### Crystals of space group C2/m compared by effective electron mass and formation energy

This table holds calculated values of effective electron mass and formation energy for 16 crystals of space group C2/m. The calculations used PBE and were run in CP2K 2026.2. The mean atomic mass column is computed from the chemical formula alone.

```
crystal       electron mass (mₑ)  mean atomic mass (u)  formation energy (eV/atom)
K4AgAuBi2                  0.203                   110                       -0.37
Lu4PClO4                   0.344                    83                       -2.87
La4PClO4                   0.639                    69                       -2.87
LuGaAg2O4                  0.320                    66                       -1.67
HfSn3O8                    0.246                    55                       -1.96
Sr2PtSeO6                  0.937                    55                       -1.51
Ca2SnPbO6                  0.368                    50                       -1.89
HfTiO4                     3.229                    48                       -3.29
ScInN2                     0.175                    47                       -0.80
TaAlO4                     1.259                    45                       -2.98
ScInCu2O4                  0.501                    44                       -1.71
YAlO3                      0.959                    33                       -3.10
Sr4MgZnB4O12               0.496                    31                       -2.63
Sc4GeO8                    0.723                    29                       -3.01
ScAlN2                     0.361                    25                       -1.52
MgV2O6                     2.963                    25                       -2.43
```

Of all entries, K4AgAuBi2 has the highest formation energy, -0.37 eV/atom, and HfTiO4 the lowest, -3.29 eV/atom. The effective electron mass and the formation energy tend to move in opposite directions. Where the effective electron mass is larger, the formation energy is mostly lower. Compare Sr2PtSeO6 and Lu4PClO4: the effective electron mass is 0.937 mₑ for Sr2PtSeO6 and 0.344 mₑ for Lu4PClO4, while the formation energy is -1.51 eV/atom and -2.87 eV/atom. Against the tendency, the formation energy of Sr2PtSeO6 is higher. Crystals that contain oxygen (13 in the table) reach a mean formation energy of -2.46 eV/atom, compared with -0.90 eV/atom for the rest.